Using PBEsol calculations run in VASP, the volume per atom and density were determined for 6 crystals that contain silver. The results are shown below. The column for the mean atomic mass requires no calculation, as its values are determined by the chemical formula alone.

| crystal | volume per atom (Å³) | density (g/cm³) | mean atomic mass (u) |
|---|---|---|---|
| CdAg2SnSe2S2 (P1) | 25.3 | 5.5 | 83.62 |
| GaAgTeS (P3m1) | 20.6 | 6.8 | 84.31 |
| Ag4TeSeS4 (Cm) | 19.0 | 6.7 | 76.63 |
| Cr3Ag2TeS6 (P-62m) | 16.6 | 5.8 | 57.64 |
| TiAg (P4/nmm) | 16.6 | 7.8 | 77.87 |
| Cu5Ag3 (P2/m) | 13.5 | 9.9 | 80.17 |

Among all entries, the largest volume per atom is found for CdAg2SnSe2S2 and the smallest volume per atom for Cu5Ag3, with values of 25.3 Å³ and 13.5 Å³ respectively. In these crystals, a higher density generally goes along with a smaller volume per atom. The trend does not hold for every pair. For GaAgTeS the density is 6.8 g/cm³, higher than the 5.8 g/cm³ of Cr3Ag2TeS6, but the volume per atom of GaAgTeS is 20.6 Å³, which is larger than the 16.6 Å³ found for Cr3Ag2TeS6. GaAgTeS is denser than Cr3Ag2TeS6 even though its volume per atom is larger. The reason is that its atoms are heavier on average, 84.31 u against 57.64 u. Since density is the mean atomic mass divided by the volume per atom, the heavier atoms more than make up for the extra room.

Some of these crystals exist only on paper, and calculations of this kind do not reveal whether they can be made.